# Crystals of space group P4/mmm: minimum optical phonon frequency, maximum zone-centre phonon frequency without LO shift and volume per atom

The minimum optical phonon frequency, maximum zone-centre phonon frequency without LO shift and volume per atom given here for 12 crystals of space group P4/mmm are computed values. They come from PBEsol calculations carried out with VASP.

```
crystal    min. optical phonon at Γ (cm⁻¹)  max. phonon at Γ, no LO shift (cm⁻¹)  volume per atom (Å³)
ZrVN2                               149.46                                   585                 10.39
HfMoCN                              124.25                                   587                 10.91
ZnAgH2                             -643.68                                  1738                 10.94
Sc5GaN6                             -48.85                                   683                 10.95
Ga2CoRu                             138.18                                   242                 12.46
Ca2HfSnO6                          -145.62                                   832                 13.22
MgPt2W                               95.90                                   283                 15.29
In2CoCu                             103.03                                   183                 15.47
MgNbPt2                              92.19                                   300                 15.60
Ti3Al2W                             144.42                                   331                 15.80
Ga2InCu                             -64.92                                   165                 17.42
InSnTe2                              30.01                                   104                 30.20
```

In this table, the maximum zone-centre phonon frequency without LO shift mostly falls as the volume per atom rises. A few crystals may depart from this. Ca2HfSnO6 and ZrVN2 run against this trend. Ca2HfSnO6 has the larger volume per atom (13.22 Å³ against 10.39 Å³). Yet its maximum zone-centre phonon frequency without LO shift is higher, at 832 cm⁻¹ against 585 cm⁻¹. Another exception is found for Ti3Al2W and Ga2CoRu. The volume per atom of Ti3Al2W is larger, at 15.80 Å³ compared with 12.46 Å³ for Ga2CoRu. Yet the maximum zone-centre phonon frequency without LO shift of Ti3Al2W is higher, at 331 cm⁻¹ compared with 242 cm⁻¹. HfMoCN and ZnAgH2 are almost equal in volume per atom. They are far apart in maximum zone-centre phonon frequency without LO shift: 587 cm⁻¹ against 1738 cm⁻¹. Their values of volume per atom are 10.91 Å³ and 10.94 Å³. Of all crystals listed, InSnTe2 has the largest volume per atom (30.20 Å³). ZrVN2 has the smallest volume per atom (10.39 Å³). Splitting the table helps here. The 3 crystals that contain indium average 21.03 Å³ in volume per atom, and the rest average 12.84 Å³. The phonon frequencies below follow the usual convention. Imaginary frequencies are written with a negative sign. Any such frequency indicates that the structure is unstable in this form.